**Electron affinity, minimum direct gap and ionisation energy of sheets that contain oxygen**

I calculated the electron affinity, minimum direct gap and ionisation energy of 6 sheets that contain oxygen with LAK in VASP 6.6.1, and the results are in the table below. The relaxation of the structures was done separately, with rev-vdW-DF2, before these calculations.

| crystal | form | electron affinity (eV) | minimum direct gap (eV) | ionisation energy (eV) |
|---|---|---|---|---|
| PbHClO | single layer | 2.16 | 4.1 | 6.222 |
| ZnPtO2 | 3 layers | 4.73 | 1.3 | 5.922 |
| PbC2O4 | 2 layers | 2.57 | 3.3 | 5.914 |
| ScHO2 | 3 layers | 0.81 | 4.8 | 5.626 |
| PdSeO3 | single layer | 3.99 | 1.7 | 5.499 |
| PbO | single layer | 1.78 | 2.9 | 4.717 |

Of all the crystals here, ScHO2 has the largest minimum direct gap (4.8 eV), while ZnPtO2 has the smallest (1.3 eV). The electron affinity and the minimum direct gap mostly move in opposite directions here: when the electron affinity is larger, the minimum direct gap tends to be smaller. PbHClO and PbO go against this. The electron affinity of PbHClO is larger (2.16 eV against 1.78 eV), but its minimum direct gap is larger than that of PbO (4.1 eV against 2.9 eV).